The table lists lattice parameter b and mean nearest-neighbour distance for 13 crystals of space group Pmma, calculated with LDA in GPAW 26.7.0.

| crystal | b (Å) | mean nearest-neighbour distance (Å) |
|---|---|---|
| SiGe | 3.91 | 2.37 |
| Si2GeSn | 4.05 | 2.44 |
| HfTaSi4 | 3.57 | 2.52 |
| CoPd | 2.62 | 2.54 |
| VPt | 2.65 | 2.63 |
| IrMo | 2.73 | 2.68 |
| IrW | 2.74 | 2.69 |
| PtW | 2.72 | 2.72 |
| NbIr | 2.79 | 2.72 |
| NbPt | 2.75 | 2.75 |
| TaPt | 2.76 | 2.76 |
| CdAu | 3.04 | 2.86 |
| MgCd | 3.16 | 2.96 |

The mean nearest-neighbour distance ranges from 2.37 Å for SiGe to 2.96 Å for MgCd. No pattern connecting lattice parameter b and mean nearest-neighbour distance emerges from this table. Going down the group in VPt 2.63 Å, NbPt 2.75 Å, TaPt 2.76 Å, each substitution increases the mean nearest-neighbour distance.